### Shear modulus, volume per atom and transverse speed of sound computed for a set of crystals of space group Pmm2

Below are calculated shear modulus, volume per atom and transverse speed of sound for 10 crystals of space group Pmm2. The method throughout is EAM, and the code is LAMMPS 22 Jul 2025.

| crystal | shear modulus (GPa) | volume per atom (Å³) | transverse speed of sound (km/s) |
|---|---|---|---|
| Cu2AgAu | 33.11 | 14.731 | 1.649 |
| Fe3Ni4Pd2Pt3 | 53.35 | 12.559 | 2.009 |
| Fe5Ni4AgPt2 | 28.89 | 12.210 | 1.587 |
| Fe4Ni2PdPt | 47.26 | 12.088 | 2.070 |
| NiCu2Pt | 57.37 | 11.766 | 2.066 |
| Co4NiCu5Pt2 | 55.55 | 11.665 | 2.162 |
| Co5Cu3 | 62.68 | 11.392 | 2.663 |
| Fe2Co2Ni3Pt | 56.94 | 11.387 | 2.280 |
| Fe2Ni5Pt | 63.62 | 11.300 | 2.402 |
| CoNi2Cu | 75.53 | 11.171 | 2.911 |

Crystals with a higher transverse speed of sound tend to have a higher shear modulus as well, though this is a tendency and not a strict rule. Take Co4NiCu5Pt2 (transverse speed of sound 2.162 km/s, shear modulus 55.55 GPa) and NiCu2Pt (transverse speed of sound 2.066 km/s, shear modulus 57.37 GPa). The first has the higher transverse speed of sound, but its shear modulus is lower, which goes against the trend. Averaged over the 4 crystals that contain cobalt, the shear modulus is 62.67 GPa, compared with 47.27 GPa for the remaining ones.